Below are surface energy and mean nearest-neighbour distance of 11 films that contain zinc. They come from Stillinger-Weber calculations run in LAMMPS.

\begin{tabular}{lrrrr}
\hline
crystal & crystal structure & film & surface energy (J/m²) & mean nearest-neighbour distance (Å) \\
\hline
ZnHg2Te3(010) & Imm2 & 13.8 Å & 0.44 & 2.70 \\
Zn5Te3Se2(11-20) & R3m & 8.5 Å & 0.76 & 2.54 \\
Zn3Te2Se(100) & Imm2 & 8.4 Å & 0.77 & 2.52 \\
ZnCd2Te2S(010) & Cm & 8.8 Å & 0.71 & 2.52 \\
Zn2HgSe3(100) & Imm2 & 8.2 Å & 0.78 & 2.49 \\
ZnCd2Hg2S5(100) & Imm2 & 8.1 Å & 0.85 & 2.47 \\
ZnCd2SeS2(010) & Imm2 & 18.2 Å & 0.93 & 2.44 \\
Zn3Se2S(100) & Cmc2\_1 & 11.7 Å & 0.98 & 2.39 \\
CdZnS2(11-20) & P3m1 & 8.0 Å & 1.01 & 2.38 \\
Zn3SeS2(11-20) & P3m1 & 7.7 Å & 1.09 & 2.36 \\
ZnS(110) & zinc blende & 7.6 Å & 1.19 & 2.34 \\
\hline
\end{tabular}

On the whole, the mean nearest-neighbour distance drops as the surface energy rises. The tendency does not hold for Zn5Te3Se2(11-20) and ZnCd2Te2S(010). Zn5Te3Se2(11-20) has a higher surface energy (0.76 J/m² vs. 0.71 J/m²). Its mean nearest-neighbour distance is nonetheless larger (2.54 Å vs. 2.52 Å). The mean nearest-neighbour distance ranges from 2.34 Å for ZnS(110) to 2.70 Å for ZnHg2Te3(010).